Crystals of space group Fm-3m that contain tin and their computed bulk modulus and Young's modulus

We calculated bulk modulus and Young's modulus for 19 crystals of space group Fm-3m that contain tin. The method was PBEsol, and the program was VASP.

\begin{tabular}{lrr}
\hline
crystal & bulk modulus (GPa) & Young's modulus (GPa) \\
\hline
Ba6GeSnO2 & 41.68 & 67.4 \\
K2SnBr6 & 13.84 & 16.9 \\
Rb2SnCl6 & 13.08 & 17.9 \\
SrTi2SnO6 & 187.89 & 263.5 \\
SrCaSn2O6 & 159.06 & 228.2 \\
Ti2SnPbO6 & 190.58 & 246.0 \\
Cs2SnCl6 & 11.09 & 15.6 \\
BaCaSn2O6 & 156.13 & 231.7 \\
Ba2TaSnO6 & 140.71 & 174.7 \\
MnNi6Sn & 191.28 & 223.3 \\
Sr6SnO8 & 91.43 & 136.4 \\
K2SnF6 & 17.08 & 18.0 \\
Rb2SnBr6 & 12.85 & 16.9 \\
Ba2TiSnO6 & 164.12 & 256.5 \\
BaSn2PbO6 & 156.68 & 231.3 \\
CaTi2SnO6 & 190.42 & 256.5 \\
K2SnCl6 & 14.56 & 19.1 \\
Sr6SnPbO2 & 47.63 & 90.9 \\
ZnPt6Sn & 238.21 & 214.4 \\
\hline
\end{tabular}

Sorting by the Young's modulus roughly sorts the crystals by the bulk modulus as well, in the same direction. One exception involves Ba2TiSnO6 and ZnPt6Sn. Of the two, Ba2TiSnO6 has the higher Young's modulus, 256.5 GPa to 214.4 GPa. Its bulk modulus, at 164.12 GPa, is lower than the 238.21 GPa of ZnPt6Sn.

Each step down the group in K2SnCl6 14.56 GPa, Rb2SnCl6 13.08 GPa, Cs2SnCl6 11.09 GPa brings a drop in the bulk modulus. For the 3 crystals that contain chlorine, the mean bulk modulus is 12.91 GPa. For the rest it is 124.97 GPa. For the bulk modulus, Cs2SnCl6 marks the low end of the table and ZnPt6Sn the high end.